Distance to the site's neighbours and change in volume per atom of point defects in crystals that contain niobium

Using LAK in VASP, we obtained the distance to the site's neighbours and change in volume per atom of 10 point defects in crystals that contain niobium. The table shows them.

| crystal | crystal structure | defect | mean distance to neighbours (Å) | change in volume (%) |
|---|---|---|---|---|
| Nb3Te | Pm-3n | 25% Se | 2.94 | -1.790 |
| TaNbC | P3m1 | 11.1% V | 2.13 | -1.204 |
| Nb3Pb | Pm-3n | 25% In | 3.03 | -0.440 |
| TiNbPb2O6 | Pmm2 | 16.7% N | 2.34 | 9.899 |
| NbSi3C4 | P3m1 | 25% N | 2.12 | 5.142 |
| NbRu3 | Cu3Au type | 16.7% Co | 2.76 | -2.749 |
| Nb4GaSe8 | F-43m | 12.5% Te | 2.78 | 2.387 |
| TaNbAl6 | C2/m | 8.33% Ge | 2.84 | 0.227 |
| TaNbO5 | P2/m | W-doped, cell of 28 atoms | 1.95 | -0.887 |
| NbGe2 | P6_222 | 16.7% Ta | 2.83 | -0.320 |

The largest distance to the site's neighbours in the table belongs to Nb3Pb with 25% In (3.03 Å). The smallest distance to the site's neighbours belongs to W-doped TaNbO5 (1.95 Å). The change in volume per atom does not follow the distance to the site's neighbours in any clear way here. The mean distance to the site's neighbours is 2.31 Å among the 3 crystals that contain tantalum and 2.69 Å among the remaining ones. With similar distances to the site's neighbours of 2.76 Å and 2.78 Å, NbRu3 with 16.7% Co and Nb4GaSe8 with 12.5% Te still differ in change in volume per atom, at -2.749 % and 2.387 %.